### Mean nearest-neighbour distance, density and elastic constant C13 across crystals of space group I-42m that contain oxygen

We calculate the mean nearest-neighbour distance, density and elastic constant C13 of 13 crystals of space group I-42m that contain oxygen with MACE-MPA-0, running MACE, and collect the results in this table. The mean atomic mass does not come from the calculations. It follows directly from the formula.

```
crystal	mean nearest-neighbour distance (Å)	mean atomic mass (u)	density (g/cm³)	C13 (GPa)
MgBe3O4	1.71	14.42	2.922	134.4
Be3CdO4	1.75	25.43	4.672	131.4
V2CrO6	1.84	27.76	4.300	104.9
ZrSi2GeO8	1.77	29.00	4.691	97.0
ZrTiNb2O8	1.97	37.74	5.625	112.3
ZrNb2GeO8	1.95	39.80	6.036	120.4
Zr2GeSnO8	1.97	41.81	6.160	126.8
HfTiNb2O8	1.97	45.01	6.807	118.7
Zn3CdO4	2.03	46.57	5.762	105.6
Zr2HfNbO8	2.04	48.49	7.030	104.0
Cs3NbO8	1.93	51.64	4.287	17.9
ZrHf2NbO8	2.02	55.76	8.138	102.4
Zr2HfTaO8	2.04	55.82	8.099	93.0
```

As a rule, though not without exceptions, the elastic constant C13 is lower where the mean atomic mass is higher. Zr2GeSnO8 breaks the pattern relative to V2CrO6. Its mean atomic mass is higher (41.81 u against 27.76 u), while its elastic constant C13 is higher (126.8 GPa against 104.9 GPa). HfTiNb2O8 and ZrSi2GeO8 give another counterexample. Compared with ZrSi2GeO8, HfTiNb2O8 shows a higher mean atomic mass (45.01 u versus 29.00 u) together with a higher elastic constant C13 (118.7 GPa versus 97.0 GPa). MgBe3O4 has the highest elastic constant C13 in the table, at 134.4 GPa, and Cs3NbO8 has the lowest, at 17.9 GPa.